The table lists Debye temperature and c-axis phonon-limited resistivity at 300 K for 10 crystals that contain tantalum, calculated with PBEsol in the unnamed plane-wave code.

| crystal | structure | elastic Debye temperature (K) | c-axis phonon-limited resistivity at 300 K (μΩ cm) |
|---|---|---|---|
| TaAlCoPt | P4mm | 389.9 | 14.1 |
| TaW2CN2 | P-6m2 | 605.4 | 14.2 |
| TaAlIr2 | P4/mmm | 395.6 | 6.9 |
| TaNb4C2N3 | P-6m2 | 673.5 | 176.0 |
| TaMoCS | P3m1 | 567.9 | 33.4 |
| TaNb2Mo3 | P4/mmm | 377.1 | 5.1 |
| Ta2WMo3 | P4/mmm | 372.7 | 4.8 |
| TaNb2W5 | I4/mmm | 344.0 | 3.8 |
| HfTaC2 | P4/mmm | 574.8 | 12.7 |
| TaAlC2 | R-3m | 608.2 | 23.2 |

The highest Debye temperature is found for TaNb4C2N3 and the lowest Debye temperature for TaNb2W5, at 673.5 K and 344.0 K. The Debye temperature and the c-axis phonon-limited resistivity at 300 K largely follow each other: a higher Debye temperature usually comes with a higher c-axis phonon-limited resistivity at 300 K. An exception: the Debye temperature of TaW2CN2 is higher than that of TaMoCS (605.4 K against 567.9 K), whereas its c-axis phonon-limited resistivity at 300 K is lower (14.2 μΩ cm against 33.4 μΩ cm). Some of these crystals exist only on paper, and calculations of this kind cannot show which of them can be made.